Listed below are 6 crystals of space group P2/c that contain oxygen together with their lattice parameter c and lattice parameter b, as calculated in VASP at the r2SCAN+D3(BJ) level.

| crystal | c (Å) | b (Å) |
|---|---|---|
| Zn2SO4 | 8.066 | 4.34 |
| Cd2SO4 | 8.252 | 4.36 |
| Hg2SO4 | 8.366 | 4.39 |
| Mg2SO4 | 8.071 | 4.41 |
| Hg2TeO4 | 8.119 | 4.94 |
| Cu2SO4 | 8.213 | 5.06 |

The largest lattice parameter c in the table belongs to Hg2SO4, at 8.366 Å, and the smallest to Zn2SO4, at 8.066 Å. Knowing the lattice parameter b of a crystal here tells us little about its lattice parameter c. The series Zn2SO4 8.066 Å, Cd2SO4 8.252 Å, Hg2SO4 8.366 Å replaces one element by the next one down its group, and the lattice parameter c grows each time.